## Densities for crystals that contain oxygen

For 12 crystals that contain oxygen I ran PBE calculations in VASP 6.6.1. The table gives the resulting densities. The mean atomic mass follows from the formula alone.

| crystal | structure | mean atomic mass (u) | density (g/cm³) |
|---|---|---|---|
| GaInO2 | Amm2 | 54.14 | 5.8 |
| Be3Cd2O3 | P-6m2 | 37.48 | 4.5 |
| LaNbO | P4/nmm | 82.61 | 7.5 |
| Nb2O | Pnnm | 67.27 | 8.2 |
| InCd3O | Pm-3m | 93.61 | 4.9 |
| Ca4AlO | F-43m | 33.88 | 1.8 |
| HgO | P6/mmm | 108.29 | 8.5 |
| PbTiO3 | P4mm | 60.61 | 7.2 |
| HoO | WC type | 90.46 | 10.6 |
| Sn2TeO3 | P-62m | 68.84 | 3.6 |
| Na3AlO3 | Pm-3m | 20.56 | 2.9 |
| SrAl3O2 | P6mm | 33.43 | 2.8 |

A higher density tends to go with a higher mean atomic mass, though not in every case. Compare Nb2O and InCd3O. The density of Nb2O is higher (8.2 g/cm³ against 4.9 g/cm³), but its mean atomic mass, 67.27 u, is lower than that of InCd3O, 93.61 u.

InCd3O is less dense than Nb2O even though its atoms are heavier. They take up more room: 31.53 Å³ per atom against 13.64 Å³. Since density is mean atomic mass over volume per atom, that accounts for the difference. The density ranges from 1.8 g/cm³ for Ca4AlO to 10.6 g/cm³ for HoO.